# Calculated elastic constant C44, elastic constant C12 and maximum zone-centre phonon frequency without LO shift of crystals that contain zirconium

For 15 crystals that contain zirconium, the elastic constant C44, elastic constant C12 and maximum zone-centre phonon frequency without LO shift listed here were obtained from calculations with PET-OMat-S, carried out in UPET 0.3.1.

```
crystal           structure  C44 (GPa)  C12 (GPa)  max. phonon at Γ, no LO shift (cm⁻¹)
ZrNb2           cubic Laves         24      120.5                                   283
ZrHf2MoN4              P4mm         58      265.3                                   625
Sr2ZrNbO6            P4/mmm         55      141.7                                   750
ZrCr3B2              P6/mmm        127      164.6                                   722
ZrHf2CN2             I4/mmm        135      171.8                                   575
CaZrNi6B               P4mm         53       98.2                                   483
PbZrO3     cubic perovskite         64       86.4                                   517
Zr3Sn3N8                 R3         31       91.6                                   741
ZrCdBi2                R-3m          1       39.6                                   169
ZrGaIr4               F-43m         45      199.1                                   267
ZrHfNb4               F-43m         26      127.5                                   286
ZrTi4V2N7               R3m        174      167.8                                   587
Zr6ZnNi                Pm-3         14       58.2                                   224
ZrHfAlPd              F-43m          4      107.9                                   237
BaZrPI                  R3m         19       21.3                                   306
```

The highest maximum zone-centre phonon frequency without LO shift in the table belongs to Sr2ZrNbO6 (750 cm⁻¹). The lowest is that of ZrCdBi2 (169 cm⁻¹). In general, a higher elastic constant C44 is accompanied by a higher maximum zone-centre phonon frequency without LO shift, though the relation is not strict. The tendency does not hold for PbZrO3 and Zr3Sn3N8. With an elastic constant C44 of 64 GPa, PbZrO3 lies above Zr3Sn3N8 at 31 GPa, yet the maximum zone-centre phonon frequency without LO shift of PbZrO3 is lower, with 517 cm⁻¹ against 741 cm⁻¹.